The 9 crystals of space group I4/mmm in the table below were treated with PBEsol in VASP 6.6.1, and their calculated elastic constant C11, basal-plane Drude plasma energy, elastic constant C12 and heat capacity at 300 K are listed.

\begin{tabular}{lrrrr}
\hline
crystal & C11 (GPa) & basal-plane Drude plasma energy (eV) & C12 (GPa) & isobaric heat capacity at 300 K (J/(K·mol of atoms)) \\
\hline
CaNi2As2 & 184.77 & 4.246 & 38 & 24.6 \\
YNi2B2C & 302.68 & 4.830 & 149 & 19.2 \\
TaW2 & 482.18 & 7.059 & 190 & 24.1 \\
VNi3 & 330.23 & 3.910 & 210 & 23.7 \\
Al3Ag & 154.30 & 10.280 & 65 & 24.7 \\
WSi2 & 442.95 & 2.627 & 126 & 21.6 \\
Ti2Cd & 210.03 & 3.500 & 31 & 24.1 \\
HfNi2Si2 & 269.20 & 4.712 & 129 & 22.3 \\
LaRu2P2 & 310.12 & 3.737 & 123 & 22.8 \\
\hline
\end{tabular}

Of the crystals considered, TaW2 has the highest elastic constant C11, at 482.18 GPa, whereas Al3Ag, at 154.30 GPa, has the lowest. The elastic constant C11 and the elastic constant C12 broadly increase together across the table.

The comparison of WSi2 with YNi2B2C runs counter to this trend. Although WSi2 has the higher elastic constant C11 of the two (442.95 GPa against 302.68 GPa), its elastic constant C12 is lower (126 GPa against 149 GPa). Ti2Cd also departs from the trend when compared with Al3Ag, as it combines a higher elastic constant C11 (210.03 GPa versus 154.30 GPa) with a lower elastic constant C12 (31 GPa versus 65 GPa).